# Results for crystals of two elements: calculated entropy at 298 K, elastic constant C44 and linear thermal expansion coefficient at 300 K

Calculations with PET-OMAD-S in UPET 0.3.1 provided the entropy at 298 K, elastic constant C44 and linear thermal expansion coefficient at 300 K of 16 crystals of two elements, which are presented in the following table.

```
crystal   structure  entropy at 298 K (J/(K·mol of atoms))  C44 (GPa)  linear thermal expansion at 300 K (×10⁻⁶/K)
LiPd      CsCl type                                     28       48.5                                        19.86
Bi4Te3         R-3m                                     53       31.2                                        13.59
VMo       CsCl type                                     27       33.0                                         6.85
YPb3     Cu3Au type                                     54       23.4                                        20.99
VPd          P4/mmm                                     30      137.3                                         9.44
YAl       CsCl type                                     33       64.6                                        13.65
Si3Sn5        P-43m                                     36       30.8                                         2.77
SrCd      CsCl type                                     51       22.4                                        22.89
NiIr3         P-6m2                                     34      106.5                                         7.45
BaS3        P-42_1m                                     34       26.4                                        21.85
ZrB       rock salt                                     20       52.4                                         7.52
AuPd3    Cu3Au type                                     37       61.2                                        11.32
CuRu         P4/mmm                                     34       92.9                                         7.90
AlN       rock salt                                     10      299.4                                         7.73
CaO       rock salt                                     21       73.1                                        12.03
CrSi2        P6_422                                     18      128.9                                         7.84
```

AlN shows the highest elastic constant C44 in the set, 299.4 GPa, while the lowest elastic constant C44, 22.4 GPa, is found for SrCd. An inverse relation between elastic constant C44 and entropy at 298 K is apparent. Crystals whose elastic constant C44 is higher generally have a lower entropy at 298 K, though not in every case. One departure from the trend concerns NiIr3 and VMo. With 106.5 GPa against 33.0 GPa, NiIr3 has the higher elastic constant C44, but its entropy at 298 K (34 J/(K·mol of atoms)) is higher than that of VMo (27 J/(K·mol of atoms)).